## Worked example: mean nearest-neighbour distance, density, formation energy and minimum optical phonon frequency of crystals of space group P4/mmm

Consider the following 13 crystals of space group P4/mmm. Their mean nearest-neighbour distance, density, formation energy and minimum optical phonon frequency were calculated using VASP 6.6.1 at the PBEsol level, and the results are given in the table.

```
crystal     mean nearest-neighbour distance (Å)  density (g/cm³)  formation energy (eV/atom)  min. optical phonon at Γ (cm⁻¹)
RuMo                                     2.7177             11.4                      0.0677                              160
Hf2SnPbO6                                2.2182              9.4                     −2.5779                             −152
CoNiSn4                                  2.6557              8.5                     −0.2027                               75
Lu2MgTiO6                                2.0144              7.8                     −2.9632                             −183
Ba3HfTi2O9                               2.1627              6.9                     −3.2965                             −257
BaMg2Pb                                  3.3148              5.2                     −0.1127                               54
CaZr2SnO6                                2.2183              5.2                     −2.8251                             −182
Ca2ScTaO6                                2.1017              5.2                     −3.1519                             −135
NaSb                                     3.2563              4.7                     −0.3062                              114
CaEu                                     3.7455              4.1                      0.0299                              102
RbMgCuF4                                 2.1530              3.7                     −2.3659                              −57
Ca6GeSnO2                                2.5568              3.6                     −1.6721                               53
Li3Sb                                    2.9309              3.3                     −0.4622                              211
```

As a general tendency, where the formation energy is higher, the minimum optical phonon frequency is higher too. Compare BaMg2Pb with Li3Sb: BaMg2Pb has the higher formation energy, −0.1127 eV/atom as against −0.4622 eV/atom, and yet its minimum optical phonon frequency (54 cm⁻¹) is lower than that of Li3Sb (211 cm⁻¹). If any of the tabulated phonon frequencies is negative, we conclude that the structure is not stable in this form, since a negative value here represents an imaginary frequency.